Crystals with the half-Heusler structure and their shear modulus, lattice parameter a, formation energy and Debye temperature

Calculations with UPET 0.3.1 at the PET-MAD-S 1.6 level furnish the shear modulus, lattice parameter a, formation energy and Debye temperature of the 10 crystals with the half-Heusler structure collected in the following table.

```
crystal  shear modulus (GPa)  a (Å)  formation energy (eV/atom)  elastic Debye temperature (K)
ZrNF                   59.86  5.173                     -2.6167                          470.9
NaBeAs                 29.59  5.819                     -0.2185                          374.6
TaIrGe                 79.01  5.995                     -0.6725                          305.2
HfPtGe                 54.91  6.122                     -1.0602                          257.8
ScAuGe                 38.24  6.244                     -0.7551                          258.4
LiScSn                 27.25  6.310                     -0.3973                          295.8
InPtSn                 28.73  6.421                     -0.5692                          195.0
YInPd                  17.31  6.651                     -0.7564                          182.3
YPdBi                  37.00  6.685                     -1.0727                          231.3
KInSn                  13.79  7.388                     -0.1766                          180.1
```

In most cases, the crystal with the larger lattice parameter a of a given pair is the one with the lower Debye temperature. Compare LiScSn with HfPtGe. With 6.310 Å against 6.122 Å, LiScSn has a larger lattice parameter a, yet its Debye temperature of 295.8 K is higher than the 257.8 K of HfPtGe. No crystal in the table exceeds ZrNF in Debye temperature (470.9 K), and none falls below KInSn (180.1 K). If one separates the 3 crystals that contain indium from the others, the mean Debye temperature is 185.8 K in the first group and 313.4 K in the second.